Crystals that contain yttrium and their density of states near the Fermi level and mean nearest-neighbour distance

Listed here are 13 crystals that contain yttrium with their density of states near the Fermi level and mean nearest-neighbour distance, calculated with PBEsol in VASP.

```
crystal    structure  DOS within 0.2 eV of the Fermi level (states/eV per atom)  mean nearest-neighbour distance (Å)
YTiAl2O6         R32                                                      0.282                                 1.92
YTaB4           Pmmm                                                      0.117                                 2.03
YTiO3       P6_3/mmc                                                      0.487                                 2.03
BaY2PtO5        Immm                                                      0.463                                 2.21
YSc2N3        I4/mmm                                                      0.026                                 2.21
YHfN2           R-3m                                                      0.216                                 2.29
LuYNi4Si4       C2/m                                                      0.603                                 2.41
YNbFe4         F-43m                                                      0.880                                 2.58
YNbPd           I4mm                                                      0.904                                 2.84
YCdPd          P-62m                                                      0.735                                 2.84
YNi        CsCl type                                                      0.639                                 2.89
LiY2Pt       Heusler                                                      0.770                                 3.01
YZr2            R-3m                                                      1.364                                 3.15
```

- The density of states near the Fermi level tends to be higher in crystals whose mean nearest-neighbour distance is larger.
- Compare YSc2N3 and YTiAl2O6. The mean nearest-neighbour distance is 2.21 Å for YSc2N3 and 1.92 Å for YTiAl2O6. The density of states near the Fermi level of YSc2N3, 0.026 states/eV per atom, is nevertheless lower than that of YTiAl2O6, 0.282 states/eV per atom.
- At 1.364 states/eV per atom, the density of states near the Fermi level of YZr2 is the highest in the set. The density of states near the Fermi level of YSc2N3 is the lowest, at 0.026 states/eV per atom.